Table below has 14 crystals that contain arsenic. Columns: longitudinal speed of sound and minimum optical phonon frequency. All values calculated with MACE-MPA-0+D3(BJ) in MACE.

\begin{tabular}{lrr}
\hline
crystal & longitudinal speed of sound (km/s) & min. optical phonon at Γ (cm⁻¹) \\
\hline
Al4As3P (Pmm2) & 6.4 & 89 \\
As4Te4SeS (P2/m) & 2.5 & 51 \\
Al3In3Sb5As (Pmm2) & 4.0 & 35 \\
GaInAsN (Cm) & 3.9 & 29 \\
ZnSnAsP (I2\_12\_12\_1) & 4.7 & 75 \\
Li2TaAsO6 (R3) & 5.2 & 122 \\
Y4As2S3 (P-6m2) & 4.9 & -44 \\
Al8As5P3 (P2) & 6.7 & 92 \\
Al4Ga2As3P3 (Pm) & 6.2 & 68 \\
Al2InAs3 (C222) & 5.1 & 62 \\
Al2GaB2As5 (Imm2) & 5.6 & 64 \\
In3AsPN (Cm) & 4.4 & 59 \\
BaHfAs2O8 (P-3m1) & 4.8 & -69 \\
Al3As2P (Imm2) & 6.6 & 100 \\
\hline
\end{tabular}

Most crystals here follow one pattern. The higher the longitudinal speed of sound, the higher the minimum optical phonon frequency. A few break it. BaHfAs2O8 and As4Te4SeS go against this. Longitudinal speed of sound: 4.8 km/s for BaHfAs2O8, 2.5 km/s for As4Te4SeS. Minimum optical phonon frequency: -69 cm⁻¹ for BaHfAs2O8, 51 cm⁻¹ for As4Te4SeS. So BaHfAs2O8 has the higher longitudinal speed of sound but the lower minimum optical phonon frequency. Split the table. The 7 crystals that contain aluminium have a mean longitudinal speed of sound of 5.8 km/s. The remaining ones have 4.3 km/s.

The table lists some phonon frequencies as negative. These are imaginary frequencies. They show that this form of the structure is not stable.